Computed lattice parameter c, basal-plane thermal expansion coefficient at 300 K and entropy at 298 K of crystals of the CdI2 type

All 8 crystals of the CdI2 type in the table were calculated in UPET 0.3.1 with PET-OMAD-S, and the lattice parameter c, basal-plane thermal expansion coefficient at 300 K and entropy at 298 K given are the resulting values.

| crystal | c (Å) | basal-plane thermal expansion coefficient at 300 K (×10⁻⁶/K) | entropy at 298 K (J/(K·mol of atoms)) |
|---|---|---|---|
| V2C | 4.4995 | 6.42 | 15.99 |
| Ta2C | 4.9014 | 5.71 | 24.80 |
| IrRu2 | 6.5660 | 6.89 | 31.23 |
| Ag2O | 4.9739 | -8.75 | 35.02 |
| CaGe2 | 4.8679 | 17.30 | 36.95 |
| Ag2F | 5.7335 | 26.79 | 38.97 |
| SrGe2 | 5.0716 | 39.59 | 39.33 |
| BaGe2 | 5.2828 | 22.78 | 41.32 |

Broadly speaking, crystals whose basal-plane thermal expansion coefficient at 300 K is larger mostly have a higher entropy at 298 K too. One exception is V2C against Ag2O: V2C has the larger basal-plane thermal expansion coefficient at 300 K (6.42 ×10⁻⁶/K against -8.75 ×10⁻⁶/K), yet its entropy at 298 K is lower, at 15.99 J/(K·mol of atoms) compared with 35.02 J/(K·mol of atoms). The entropy at 298 K increases step by step along CaGe2 36.95 J/(K·mol of atoms), SrGe2 39.33 J/(K·mol of atoms), BaGe2 41.32 J/(K·mol of atoms), in which one element is replaced by the one below it in the same group.